## Point defects in crystals that contain oxygen: defect formation energy, maximum shift of a host atom and outward shift of the neighbours

This table covers 11 point defects in crystals that contain oxygen. It shows defect formation energy, maximum shift of a host atom and outward shift of the neighbours. Each value is a SevenNet-l3i5 result from SevenNet 0.13.0.

| crystal | crystal structure | defect | defect formation energy (eV) | max. shift of a host atom (Å) | mean outward shift of neighbours (Å) |
|---|---|---|---|---|---|
| Sc2GaInO6 | P-3m1 | O vacancy (next to 3 Ga and 1 Sc), cell of 29 atoms | 3.43 | 0.700 | 0.3 |
| HfZn2O4 | spinel | O vacancy, cell of 27 atoms | 5.58 | 0.455 | −0.2 |
| HfO2 | P4_2/nmc | Hf vacancy, cell of 23 atoms | 5.98 | 0.440 | 0.1 |
| Mg2TiSiO6 | R3 | Ti vacancy, cell of 39 atoms | 13.89 | 0.425 | 0.2 |
| TaAlO4 | C2/m | Ta-on-Al antisite, cell of 36 atoms | 2.97 | 0.340 | 0.1 |
| TiO2 | Pbcn | O vacancy, cell of 23 atoms | 4.92 | 0.280 | 0.2 |
| InGaZnO4 | Imma | O vacancy (next to 1 Ga, 2 In and 1 Zn), cell of 27 atoms | 4.20 | 0.277 | −0.1 |
| MgSiO3 | R32 | Mg-on-Si antisite, cell of 40 atoms | 3.61 | 0.238 | 0.2 |
| CuScO2 | P6_3/mmc | Cu vacancy, cell of 31 atoms | 0.56 | 0.161 | 0.1 |
| PbSbBrO2 | I4mm | Br vacancy, cell of 24 atoms | 1.68 | 0.082 | 0.0 |
| MgZn2O3 | Imm2 | Zn-on-Mg antisite, +1% biaxial strain in the (100) plane, cell of 30 atoms | 2.34 | 0.019 | 0.0 |

Of all the crystals here, the O vacancy in Sc2GaInO6 has the largest maximum shift of a host atom. Its value is 0.700 Å. The smallest maximum shift of a host atom is that of the Zn-on-Mg antisite in MgZn2O3, 0.019 Å. There is a tendency here. Crystals with a higher defect formation energy mostly show a larger maximum shift of a host atom too. Not every crystal fits. The Ti vacancy in Mg2TiSiO6 has a higher defect formation energy than the O vacancy in Sc2GaInO6 (13.89 eV against 3.43 eV), but a smaller maximum shift of a host atom (0.425 Å against 0.700 Å).

Two points about the defects. They are neutral, and their energies assume atoms are exchanged with the pure elements.